Crystals that contain niobium and their calculated Young's modulus, elastic constant C12 and elastic constant C44

In a series of GPAW 26.7.0 calculations with LDA, the Young's modulus, elastic constant C12 and elastic constant C44 were determined for 7 crystals that contain niobium, and the table summarizes the outcome.

\begin{tabular}{lrrr}
\hline
crystal & Young's modulus (GPa) & C12 (GPa) & C44 (GPa) \\
\hline
NbIr (P4/mmm) & 316.40 & 146.6 & 155.14 \\
NbAlPb2O6 (Fm-3m) & 261.58 & 141.0 & 112.44 \\
HfNbN2 (P4/mmm) & 423.69 & 334.1 & 117.07 \\
Ta3Nb (P4/mmm) & 166.58 & 175.5 & 58.97 \\
Ca2NbAlO6 (Fm-3m) & 289.95 & 115.0 & 107.03 \\
Ba2NbAlO6 (Fm-3m) & 281.86 & 131.5 & 137.81 \\
NbCu3S4 (P-43m) & 76.37 & 17.9 & 21.69 \\
\hline
\end{tabular}

- On the whole, the Young's modulus is higher where the elastic constant C44 is higher, even if not every pair of crystals follows this pattern.
- An exception to the trend appears when NbIr is compared with HfNbN2. The elastic constant C44 of NbIr, 155.14 GPa, is higher than that of HfNbN2, 117.07 GPa, and still its Young's modulus is lower, 316.40 GPa against 423.69 GPa.
- Of all the crystals listed, HfNbN2 shows the highest Young's modulus (423.69 GPa) and NbCu3S4 the lowest (76.37 GPa).